**Calculated formation energy and maximum zone-centre phonon frequency without LO shift for crystals that contain germanium**

Values of formation energy and maximum zone-centre phonon frequency without LO shift for 16 crystals that contain germanium. They were calculated in MACE with MACE-MPA-0.

| crystal | formation energy (eV/atom) | max. phonon at Γ, no LO shift (cm⁻¹) |
|---|---|---|
| Si3Ge (R3m) | 0.009 | 398.9 |
| FeNi3Ir3Ge (P4mm) | -0.072 | 222.1 |
| Fe2CoGe (F-43m) | -0.128 | 239.5 |
| WSiGe (Cm) | -0.140 | 340.1 |
| TaCoSi2Ge2 (R3m) | -0.164 | 409.2 |
| VSiGe (P4mm) | -0.256 | 370.5 |
| TiNi2PdGe4 (Pm) | -0.304 | 258.6 |
| Ni2SiGe (P2_1) | -0.309 | 338.9 |
| Co3Pd3Si2Ge (Pm) | -0.385 | 387.1 |
| NiRuSiGe (Pm) | -0.422 | 350.9 |
| Ti3Co3Si2Ge (P-62m) | -0.725 | 408.7 |
| Hf2Ge2TeO (P4mm) | -0.915 | 348.1 |
| Cd4SiGeO8 (P2/m) | -1.606 | 682.3 |
| KAlGeO4 (P31c) | -2.428 | 965.8 |
| Si3Ge2O10 (Imm2) | -2.473 | 1083.8 |
| Zr3GeO8 (P-43m) | -3.107 | 712.0 |

There is a tendency here. Crystals with a higher formation energy usually have a lower maximum zone-centre phonon frequency without LO shift. Compare Si3Ge with TiNi2PdGe4. Si3Ge has the higher formation energy (0.009 eV/atom against -0.304 eV/atom), but its maximum zone-centre phonon frequency without LO shift is higher (398.9 cm⁻¹ against 258.6 cm⁻¹). Formation energy ranges from -3.107 eV/atom for Zr3GeO8 to 0.009 eV/atom for Si3Ge.